Calculations with PBEsol, performed in GPAW, provide the minimum direct gap, ionisation energy and electron affinity of the 13 films that contain sulfur gathered in the following table. All calculations start from crystal structures that were first relaxed with PBE.

| crystal | crystal structure | film | minimum direct gap (eV) | ionisation energy (eV) | electron affinity (eV) |
|---|---|---|---|---|---|
| CaBe2CS(11-20) | P3m1 | 3.4 Å | 1.18 | 2.909 | 1.729 |
| PbS(001) | rock salt | 12.0 Å | 1.28 | 4.509 | 3.227 |
| BeCd2Se2S(010) | Imm2 | 6.1 Å | 1.36 | 5.285 | 3.927 |
| AuPS4(100) | I-4 | 16.4 Å | 0.19 | 5.357 | 5.166 |
| Cd3TeSeS(010) | Imm2 | 8.9 Å | 1.10 | 5.471 | 4.372 |
| PtS(101) | P4_2/mmc | 9.2 Å | 0.46 | 5.478 | 5.276 |
| MgS(001) | rock salt | 13.1 Å | 3.03 | 5.551 | 2.879 |
| ZnHg2Se2S(010) | Cm | 4.2 Å | 1.63 | 5.613 | 3.985 |
| Zn3TeSeS(11-20) | P3m1 | 4.1 Å | 2.74 | 5.800 | 3.058 |
| Zn3Be3Se2S4(010) | Cm | 16.8 Å | 2.81 | 6.122 | 3.315 |
| ZnCdSeS(11-20) | P3m1 | 4.1 Å | 2.47 | 6.156 | 3.688 |
| ZnS(11-20) | wurtzite | 3.8 Å | 3.08 | 6.367 | 3.290 |
| CdSO4(100) | Pmn2_1 | 13.2 Å | 2.86 | 7.463 | 4.925 |

- On the whole, the ionisation energy is higher where the minimum direct gap is larger, although the trend is not strict.
- Not every pair follows this pattern. Although MgS(001) has a larger minimum direct gap than ZnCdSeS(11-20), 3.03 eV versus 2.47 eV, its ionisation energy of 5.551 eV is lower than that of ZnCdSeS(11-20), which is 6.156 eV.
- Likewise, CaBe2CS(11-20) has a larger minimum direct gap than AuPS4(100) (1.18 eV and 0.19 eV, respectively), but the ionisation energy of CaBe2CS(11-20) is lower: 2.909 eV, compared with 5.357 eV for AuPS4(100).
- At one end of the range stands ZnS(11-20), with a minimum direct gap of 3.08 eV, and at the other AuPS4(100), with 0.19 eV.